Ionisation energy, electron affinity and band gap computed for a set of films that contain carbon

Each of the 8 films that contain carbon in the table was calculated with PBEsol in the unnamed code, and the table gives the resulting ionisation energy, electron affinity and band gap.

```
crystal	crystal structure	film	ionisation energy (eV)	electron affinity (eV)	band gap (eV)
RbSrCO3F(11-20)	–	8 Å, O at the surface	5.31	1.69	3.618
MgCN2(11-20)	P6_3/mmc	6.5 Å	5.48	2.24	3.244
Na5LiC6(010)	Imm2	18.2 Å	4.69	1.50	3.192
Ge2SnC3(010)	Imm2	10.0 Å, H-capped	4.28	2.44	1.841
CaC2(001)	I4/mmm	15.8 Å	6.08	4.77	1.312
HfSiC2(11-20)	R3m	6.6 Å	3.86	3.03	0.831
Al2TeC(11-20)	R3m	7.2 Å	4.71	3.93	0.781
GeSn2C(100)	Pmn2_1	3.9 Å	4.66	3.89	0.769
```

- On the whole, electron affinity and band gap move in opposite directions here: where the electron affinity is larger, the band gap is mostly smaller.
- The comparison of CaC2(001) with GeSn2C(100) runs against the tendency: the electron affinity of CaC2(001) is larger (4.77 eV against 3.89 eV), whereas its band gap is larger (1.312 eV against 0.769 eV).
- The largest electron affinity in the table belongs to CaC2(001) (4.77 eV), the smallest to Na5LiC6(010) (1.50 eV).